# Films with (100) faces: computed work function and density of states near the Fermi level

Calculations with PW91 in SIESTA were carried out for 6 films with (100) faces, and the resulting work function and density of states near the Fermi level are collected in the table. Prior to these calculations, the geometries were relaxed using another method, LDA.

```
crystal        crystal structure    film  work function (eV)  DOS within 0.2 eV of the Fermi level (states/eV per atom)
Si2Ge3C(100)                Imm2   5.5 Å                 4.8                                                       0.38
NiPtSiGe(100)               P2_1  10.8 Å                 4.7                                                       0.39
NiCu4(100)                  C2/m   7.1 Å                 4.5                                                       0.51
TiTaSi4(100)                Pmma   5.3 Å                 4.4                                                       0.41
La3Sn7(100)                 Cmmm   6.8 Å                 3.5                                                       0.60
Zr6CN5(100)                 C2/m  14.5 Å                 2.1                                                       0.35
```

The largest work function in the table is found for Si2Ge3C(100) (4.8 eV), and the smallest work function for Zr6CN5(100) (2.1 eV). No clear relation between work function and density of states near the Fermi level is seen in this table. Averaged over the 3 crystals that contain silicon, the work function comes to 4.6 eV, while the other crystals give a mean of 3.4 eV.